This table gives 7 films that contain arsenic and their electron affinity and mean nearest-neighbour distance. All values come from PBE calculations run in GPAW.

```
crystal           crystal structure    film  electron affinity (eV)  mean nearest-neighbour distance (Å)
BeGeAsP(11-20)                  R3m   9.5 Å                    4.94                                2.238
Nb2AsP(010)                    Imm2   3.4 Å                    4.78                                2.450
AlGa3Bi2As2(010)                 Cm   6.5 Å                    4.50                                2.564
GaAlAs2(11-20)                  R3m  10.2 Å                    4.30                                2.472
GaCuAsCl(010)                    Cc  11.8 Å                    3.91                                2.324
CaZn2As2(11-20)               P-3m1   6.3 Å                    3.62                                2.590
BaGa2As2(010)                P2_1/c  20.2 Å                    3.55                                2.660
```

The table shows a tendency. The larger the electron affinity, the smaller the mean nearest-neighbour distance, in most cases. Compare AlGa3Bi2As2(010) and GaCuAsCl(010). The electron affinity is 4.50 eV for AlGa3Bi2As2(010) and 3.91 eV for GaCuAsCl(010). The mean nearest-neighbour distance is 2.564 Å for AlGa3Bi2As2(010) and 2.324 Å for GaCuAsCl(010). So AlGa3Bi2As2(010) has the larger electron affinity but the larger mean nearest-neighbour distance. The electron affinity ranges from 3.55 eV for BaGa2As2(010) to 4.94 eV for BeGeAsP(11-20).